Table of density and mean nearest-neighbour distance for crystals that contain antimony

The density and mean nearest-neighbour distance reported here for 9 crystals that contain antimony are calculated values. I obtained them with PET-MAD-S 1.6, as implemented in UPET, and list them in the table.

| crystal | density (g/cm³) | mean nearest-neighbour distance (Å) |
|---|---|---|
| CuSbSe2 (Pnma) | 5.891 | 2.451 |
| Al3Tl3SbAs2P3 (P31m) | 5.593 | 2.474 |
| GaSb (CsCl type) | 6.855 | 3.112 |
| Al6Sb2AsP3 (C2) | 3.347 | 2.451 |
| CoSb2 (Pnnm) | 8.284 | 2.540 |
| CoSbS3 (P4mm) | 4.749 | 2.274 |
| Ga2BiSb (R3m) | 6.393 | 2.687 |
| Ca2AuSb (Heusler) | 6.327 | 3.240 |
| Al2GaSb2P (I-4m2) | 4.234 | 2.539 |

Crystals with a higher density tend to have a larger mean nearest-neighbour distance as well, although the trend is not strict. I find a departure from this tendency in CoSb2 and Ca2AuSb. The density is 8.284 g/cm³ for CoSb2 and 6.327 g/cm³ for Ca2AuSb, so it is higher for CoSb2, yet the mean nearest-neighbour distance of CoSb2, 2.540 Å, is smaller than the 3.240 Å of Ca2AuSb. A further exception is found for CuSbSe2 and Al2GaSb2P: CuSbSe2 has the higher density (5.891 g/cm³ against 4.234 g/cm³), yet its mean nearest-neighbour distance of 2.451 Å is smaller than the 2.539 Å of Al2GaSb2P. The calculated mean nearest-neighbour distance is smallest for CoSbS3, with 2.274 Å, and largest for Ca2AuSb, with 3.240 Å.

The calculations do not indicate which of these crystals can be synthesized, and some of them are purely hypothetical.